Below are the elastic constant C12 and minimum optical phonon frequency of 12 crystals that contain aluminium, all computed with MACE-MPA-0 using MACE 0.3.16.

```
crystal      structure  C12 (GPa)  min. optical phonon at Γ (cm⁻¹)
CaAlCdSi2         P3m1         31                            88.22
AlInSe3            R32         58                            47.34
Al5P3N2            R3m         69                            70.21
Al5NiCuPt2        P3m1         97                            35.70
YSc2AlN4           R3m        116                           118.25
La2AlRuO6        Fm-3m        127                          -207.25
Al7Ir3WMo         P312        150                            44.82
AlFe3       Cu3Au type        163                           176.44
AlCu2Ir         P4/mmm        176                           143.88
HfAlCN             R3m        187                           164.22
Al5RuW2         P4/mmm        210                           -83.33
Al2GaInO6        P-6m2        256                          -207.65
```

- At 256 GPa, the elastic constant C12 of Al2GaInO6 is the highest in the table. At 31 GPa, that of CaAlCdSi2 is the lowest.
- Across these crystals, minimum optical phonon frequency and elastic constant C12 do not follow each other in any clear way.
- La2AlRuO6 (-207.25 cm⁻¹) and Al2GaInO6 (-207.65 cm⁻¹) hardly differ in minimum optical phonon frequency, but their elastic constant C12 is 127 GPa and 256 GPa.

In this table a negative frequency denotes an imaginary mode. Its presence means the structure is unstable as given.